Listed: 8 crystals that contain aluminium, with their Debye temperature, band gap, maximum zone-centre phonon frequency without LO shift and minimum optical phonon frequency from vdW-DF-C09 calculations in SIESTA 5.4.2.

| crystal | elastic Debye temperature (K) | band gap (eV) | max. phonon at Γ, no LO shift (cm⁻¹) | min. optical phonon at Γ (cm⁻¹) |
|---|---|---|---|---|
| Ba3Al2In2 (Immm) | 157.7 | 0.000 | 295.1 | 40 |
| Ba3Al2Pb2 (Immm) | 180.6 | 0.000 | 373.3 | 33 |
| Al2PN (R3m) | 605.5 | 0.000 | 633.1 | 147 |
| AlPSe4 (I-4) | 227.9 | 0.937 | 408.7 | 64 |
| AlGaSe5 (I-4) | 255.4 | 1.552 | 368.4 | 84 |
| ScAlBi2O6 (R3) | 390.4 | 1.707 | 589.5 | 102 |
| AlP (wurtzite) | 518.2 | 1.885 | 435.4 | 95 |
| ScAlIn2O6 (R3) | 531.2 | 2.482 | 631.1 | 149 |

Crystals with a higher Debye temperature mostly have a higher minimum optical phonon frequency as well. Ba3Al2Pb2 and Ba3Al2In2 go against this. Ba3Al2Pb2 has the higher Debye temperature (180.6 K against 157.7 K), yet its minimum optical phonon frequency is lower: 33 cm⁻¹ against 40 cm⁻¹. Al2PN has the highest Debye temperature in the table, 605.5 K, and Ba3Al2In2 the lowest, 157.7 K.